**Calculated work function and density of states near the Fermi level of films that contain niobium**

This table contains 8 films that contain niobium. For each, the work function and density of states near the Fermi level were calculated with PBE in GPAW 26.7.0. All calculations start from structures relaxed earlier with PBEsol.

| crystal | crystal structure | film | work function (eV) | DOS within 0.2 eV of the Fermi level (states/eV per atom) |
|---|---|---|---|---|
| TaNb3(110) | Fm-3m | 4.6 Å | 4.4 | 1.35 |
| Nb3Cd2(001) | – | 8 Å, Cd at the surface | 4.1 | 0.92 |
| NbSi2(0001) | P6_422 | 11.0 Å | 4.0 | 0.76 |
| TiNbGe2(010) | Cmmm | 9.4 Å | 3.7 | 0.68 |
| Ta2Nb3WC3(11-20) | – | 9 Å, W at the surface | 3.7 | 0.74 |
| NbC(001) | rock salt | 17.8 Å | 3.7 | 0.38 |
| Ti2NbN3(110) | I4/mmm | 8.6 Å | 2.9 | 0.49 |
| ZrTiNbN3(010) | Imm2 | 4.4 Å | 2.7 | 0.51 |

In most cases, a higher density of states near the Fermi level goes with a larger work function. Compared with NbC(001), ZrTiNbN3(010) has a higher density of states near the Fermi level (0.51 states/eV per atom against 0.38 states/eV per atom) but a work function that is smaller (2.7 eV against 3.7 eV). This pair runs against the tendency. TaNb3(110) shows the largest work function in the table, 4.4 eV. The smallest work function, 2.7 eV, belongs to ZrTiNbN3(010). The 3 crystals that contain titanium have a mean work function of 3.1 eV, the others a mean of 4.0 eV.